Calculated values: density of states at the Fermi level and Fermi velocity of crystals that contain tantalum

Each of the 8 crystals that contain tantalum below is given with its density of states at the Fermi level and Fermi velocity. These were calculated with PBE in CP2K. The crystal structures used here were relaxed beforehand with PBEsol.

```
crystal  structure  DOS at the Fermi level (states/eV per atom)  mean Fermi velocity (×10⁵ m/s)
LiTa2Mo    Heusler                                          0.8                           4.130
TiTaRu2    Heusler                                          0.8                           3.563
TaAl2Ir      I-4m2                                          0.6                           3.469
Ta2GaMo    Heusler                                          1.3                           2.903
TaRu2W     Heusler                                          1.7                           2.888
Ta2HgMo    Heusler                                          0.3                           2.837
Ta2CdMo    Heusler                                          0.2                           2.409
Ta2InMo    Heusler                                          1.5                           2.379
```

The Fermi velocity ranges from 2.379 ×10⁵ m/s for Ta2InMo to 4.130 ×10⁵ m/s for LiTa2Mo. No clear link between density of states at the Fermi level and Fermi velocity appears in these data.